Crystals of space group P4mm that contain arsenic and their calculated band gaps

We computed the band gaps of 8 crystals of space group P4mm that contain arsenic with HSE06 in VASP. The values are listed below. We did not relax the structures again. They had already been relaxed with PBE. No calculation is needed for the mean atomic mass, which follows from the formula.

```
crystal,band gap (eV),mean atomic mass (u)
BaMg2AsP,1.792,58.4
BaCa2AsP,2.312,64.7
La2AsClF2,0.866,71.0
BaSr2AsP,1.798,83.7
Zn2HgAsP,0.000,87.4
Zn2PbAsP,0.379,88.8
BaCd2AsP,0.998,93.6
Ca2Hg2SbAs,0.000,113.0
```

In most cases, a higher mean atomic mass goes together with a smaller band gap. A comparison of BaCd2AsP with Zn2HgAsP runs against this tendency: BaCd2AsP has a higher mean atomic mass (93.6 u against 87.4 u), and yet its band gap, 0.998 eV, is larger than the 0.000 eV of Zn2HgAsP. The mean band gap is 1.725 eV for the 4 crystals that contain barium and 0.311 eV for all other entries. The band gap goes up at some steps and down at others in the series BaMg2AsP 1.792 eV, BaCa2AsP 2.312 eV, BaSr2AsP 1.798 eV, in which one element moves down its group while the rest stays the same. Calculations of this kind do not show whether all of these crystals can be made, and some of them exist only on paper.